## Formation energy, density, minimum direct gap and effective electron mass calculated for crystals that contain oxygen

The following table reports calculated formation energy, density, minimum direct gap and effective electron mass for 17 crystals that contain oxygen, obtained with r2SCAN in VASP 6.6.1.

| crystal | structure | formation energy (eV/atom) | density (g/cm³) | minimum direct gap (eV) | electron mass (mₑ) |
|---|---|---|---|---|---|
| NaAsCO | R3m | -0.4651 | 1.8 | 3.46 | 0.7 |
| SnCO4 | R-3m | -0.9468 | 3.0 | 2.39 | 0.5 |
| KCuO | I4/mmm | -1.1094 | 3.4 | 1.72 | 0.6 |
| SiGeN2O | P2_1 | -1.2808 | 3.7 | 4.45 | 0.4 |
| RbSn2As3O12 | R-3 | -1.6433 | 4.6 | 3.37 | 0.4 |
| SnO2 | P4_2/nmc | -1.7233 | 7.3 | 1.78 | 0.2 |
| MgCdO2 | R3m | -1.9915 | 5.0 | 1.18 | 0.2 |
| SrGeH2O4 | I-42d | -2.0006 | 4.1 | 4.99 | 0.4 |
| RbZn2BCl2O3 | R32 | -2.0560 | 2.9 | 4.77 | 0.5 |
| HfSnPb2O6 | Fm-3m | -2.2238 | 9.7 | 3.10 | 0.3 |
| Na2CdSiO4 | C222_1 | -2.2419 | 3.7 | 3.10 | 0.4 |
| Zn2AlGa3O8 | R-3m | -2.2621 | 5.8 | 3.64 | 0.3 |
| HfSn3O8 | I-42m | -2.2712 | 8.1 | 2.66 | 0.3 |
| Si2GeSnO8 | P-1 | -2.3195 | 5.7 | 3.35 | 0.3 |
| Mg2SiSnO6 | R3 | -2.6434 | 4.9 | 4.45 | 0.4 |
| LaAl2InO6 | R32 | -3.0603 | 6.4 | 2.56 | 0.4 |
| Sc3AlO6 | R-3 | -3.6819 | 3.9 | 4.79 | 2.5 |

Among the crystals considered, HfSnPb2O6 has the highest density (9.7 g/cm³), whereas NaAsCO has the lowest density (1.8 g/cm³). For the majority of entries, a crystal whose density is higher than that of another has a smaller effective electron mass. For Sc3AlO6 and SnCO4 the trend is reversed: Sc3AlO6 has the higher density of the two (3.9 g/cm³ against 3.0 g/cm³), while its effective electron mass is larger (2.5 mₑ against 0.5 mₑ). The same kind of exception also holds for HfSnPb2O6 and MgCdO2, where the density of HfSnPb2O6 (9.7 g/cm³) is higher than that of MgCdO2 (5.0 g/cm³), although the effective electron mass of HfSnPb2O6 (0.3 mₑ) is larger than the 0.2 mₑ of MgCdO2. Separating the 7 crystals that contain tin from the rest gives mean values of the density of 6.2 g/cm³ and 4.1 g/cm³, respectively.